Here we compare 7 crystals of space group P-43m that contain nitrogen by their lattice parameter a and minimum optical phonon frequency. Every value comes from an r2SCAN calculation in the unnamed plane-wave code.

| crystal | a (Å) | min. optical phonon at Γ (cm⁻¹) |
|---|---|---|
| B4PN3 | 3.886 | 500 |
| Ga4PN3 | 4.746 | 158 |
| GaSb3N4 | 5.103 | -304 |
| ScIn3N4 | 4.965 | 118 |
| In3BN4 | 4.641 | 124 |
| Al4PN3 | 4.654 | 255 |
| CuBC4N4 | 5.386 | 82 |

CuBC4N4 has the largest lattice parameter a in the table, 5.386 Å, while B4PN3 has the smallest, 3.886 Å. Where the lattice parameter a is larger, the minimum optical phonon frequency tends to be lower.

Compare Ga4PN3 with In3BN4. The lattice parameter a is larger for Ga4PN3, 4.746 Å against 4.641 Å, and still the minimum optical phonon frequency of Ga4PN3 is higher: 158 cm⁻¹ against 124 cm⁻¹. Swapping one element for its heavier neighbour in the same group raises the lattice parameter a each time: B4PN3 3.886 Å, Al4PN3 4.654 Å, Ga4PN3 4.746 Å. The mean lattice parameter a reaches 4.429 Å in the 3 crystals that contain phosphorus and 5.024 Å in the remaining crystals.

Readers should treat any negative entry in the phonon table as an imaginary frequency. Its presence means that this arrangement of atoms is not a stable one.